The table lists the formation energy, density of states near the Fermi level and mean nearest-neighbour distance of 11 crystals of space group P4mm, calculated with r2SCAN+D3(BJ) in the unnamed plane-wave code. The mean atomic mass follows directly from each formula and is not a calculated quantity.

| crystal | formation energy (eV/atom) | DOS within 0.2 eV of the Fermi level (states/eV per atom) | mean atomic mass (u) | mean nearest-neighbour distance (Å) |
|---|---|---|---|---|
| ZnCu2SnO4 | -0.8761 | 0.263 | 46.90 | 1.976 |
| CuSnO2 | -0.9024 | 0.235 | 53.56 | 1.998 |
| Y3Ti3Al2C2 | -0.4246 | 0.657 | 48.83 | 2.347 |
| La3Ti3Al2C2 | -0.2424 | 0.693 | 63.83 | 2.348 |
| Ti2CuRu | -0.2263 | 0.863 | 65.09 | 2.561 |
| NbAlRhRu | -0.6906 | 0.592 | 80.97 | 2.604 |
| NbCuRhRu | -0.2521 | 0.384 | 90.11 | 2.612 |
| NbGaRhRu | -0.5130 | 0.627 | 91.65 | 2.612 |
| CuRuMo2 | 0.2232 | 0.930 | 89.13 | 2.614 |
| Ta2CuRu | -0.1445 | 0.421 | 131.63 | 2.640 |
| LiSc | 0.1242 | 1.113 | 25.95 | 2.991 |

A higher formation energy generally goes with a larger mean nearest-neighbour distance. An exception is La3Ti3Al2C2. With a higher formation energy than NbGaRhRu (-0.2424 eV/atom and -0.5130 eV/atom), it has the smaller mean nearest-neighbour distance (2.348 Å and 2.612 Å). No crystal in the table exceeds the mean nearest-neighbour distance of LiSc, which is 2.991 Å. None falls below that of ZnCu2SnO4, which is 1.976 Å.